Calculations with PET-OMat-S in UPET give the shear modulus and transverse speed of sound of the 17 crystals that contain oxygen listed in the table below.

```json
[
  {"crystal": "GeO2 (R32)", "shear modulus (GPa)": 15.0, "transverse speed of sound (km/s)": 2.2},
  {"crystal": "MgCdCo2O4 (P3m1)", "shear modulus (GPa)": 25.2, "transverse speed of sound (km/s)": 2.3},
  {"crystal": "SbO (Pm-3m)", "shear modulus (GPa)": 36.5, "transverse speed of sound (km/s)": 2.3},
  {"crystal": "NbAlSe2O2 (Cmmm)", "shear modulus (GPa)": 32.7, "transverse speed of sound (km/s)": 2.5},
  {"crystal": "Mg2TiMnPt2O8 (C2/m)", "shear modulus (GPa)": 38.9, "transverse speed of sound (km/s)": 2.5},
  {"crystal": "Na4WMoO8 (F-43m)", "shear modulus (GPa)": 28.6, "transverse speed of sound (km/s)": 2.6},
  {"crystal": "Ba2TaSbO6 (P4/mmm)", "shear modulus (GPa)": 61.1, "transverse speed of sound (km/s)": 2.9},
  {"crystal": "Ta2VO6 (P-42_1m)", "shear modulus (GPa)": 86.7, "transverse speed of sound (km/s)": 3.3},
  {"crystal": "SrCo2O3 (Cmmm)", "shear modulus (GPa)": 58.3, "transverse speed of sound (km/s)": 3.4},
  {"crystal": "K3Bi2SbO9 (P4/mmm)", "shear modulus (GPa)": 72.2, "transverse speed of sound (km/s)": 3.5},
  {"crystal": "VCuGe2O6 (R3)", "shear modulus (GPa)": 71.5, "transverse speed of sound (km/s)": 3.5},
  {"crystal": "Ba2TiTaO6 (P4/mmm)", "shear modulus (GPa)": 96.6, "transverse speed of sound (km/s)": 3.6},
  {"crystal": "NaMgVO4 (Cmcm)", "shear modulus (GPa)": 41.5, "transverse speed of sound (km/s)": 3.7},
  {"crystal": "Ba2TiSnO6 (Fm-3m)", "shear modulus (GPa)": 89.4, "transverse speed of sound (km/s)": 3.7},
  {"crystal": "Mg2GeSnO6 (R3)", "shear modulus (GPa)": 80.9, "transverse speed of sound (km/s)": 4.0},
  {"crystal": "TaV4FeO12 (Cmmm)", "shear modulus (GPa)": 101.2, "transverse speed of sound (km/s)": 4.3},
  {"crystal": "TiNbMn2O8 (Cmmm)", "shear modulus (GPa)": 91.0, "transverse speed of sound (km/s)": 4.4}
]
```

A higher transverse speed of sound mostly goes together with a higher shear modulus in this table, although some crystals depart from this. Compare NaMgVO4 with Ta2VO6. The transverse speed of sound is 3.7 km/s for NaMgVO4 and 3.3 km/s for Ta2VO6, so that of NaMgVO4 is higher. Even so, the shear modulus of NaMgVO4, 41.5 GPa, is lower than that of Ta2VO6, 86.7 GPa. The highest shear modulus in the table belongs to TaV4FeO12 (101.2 GPa), the lowest to GeO2 (15.0 GPa). Averaged over the 4 crystals that contain tantalum, the shear modulus comes to 86.4 GPa, compared with 52.4 GPa for the rest.